The table lists maximum atomic spin moment and degree of spin polarisation near the Fermi level for 12 crystals of four elements, calculated with PBE in GPAW.

<table>
<tr><th>crystal</th><th>structure</th><th>max. spin moment of an atom (μB)</th><th>degree of spin polarisation (%)</th></tr>
<tr><td>Mn2Pt3Ir3B2</td><td>P4mm</td><td>4.11</td><td>32.61</td></tr>
<tr><td>TaFePb2O6</td><td>Pmm2</td><td>3.66</td><td>56.60</td></tr>
<tr><td>La2FeBiO6</td><td>P-6m2</td><td>3.42</td><td>1.74</td></tr>
<tr><td>MnFe4Ni3Pd2</td><td>P4mm</td><td>3.40</td><td>52.05</td></tr>
<tr><td>ScFe5Sn2C2</td><td>I4/mmm</td><td>1.83</td><td>13.30</td></tr>
<tr><td>MnPtSiGe</td><td>P2_1</td><td>1.50</td><td>4.83</td></tr>
<tr><td>K2RuBr3Cl3</td><td>R3m</td><td>1.41</td><td>99.99</td></tr>
<tr><td>Ti2Co5NiMo2</td><td>P4/mmm</td><td>1.35</td><td>11.40</td></tr>
<tr><td>ZrHfVO6</td><td>P3m1</td><td>1.06</td><td>100.00</td></tr>
<tr><td>SrCoNiAs2</td><td>I-4m2</td><td>0.90</td><td>17.57</td></tr>
<tr><td>Ba2CoNiTe4</td><td>P4mm</td><td>0.40</td><td>8.60</td></tr>
<tr><td>Co2Ni2SiGe</td><td>P3m1</td><td>0.31</td><td>18.08</td></tr>
</table>

In this table, maximum atomic spin moment and degree of spin polarisation near the Fermi level show no clear relation to each other. La2FeBiO6 and MnFe4Ni3Pd2 have nearly the same maximum atomic spin moment (3.42 μB and 3.40 μB), yet their degrees of spin polarisation near the Fermi level differ clearly: 1.74 % and 52.05 %.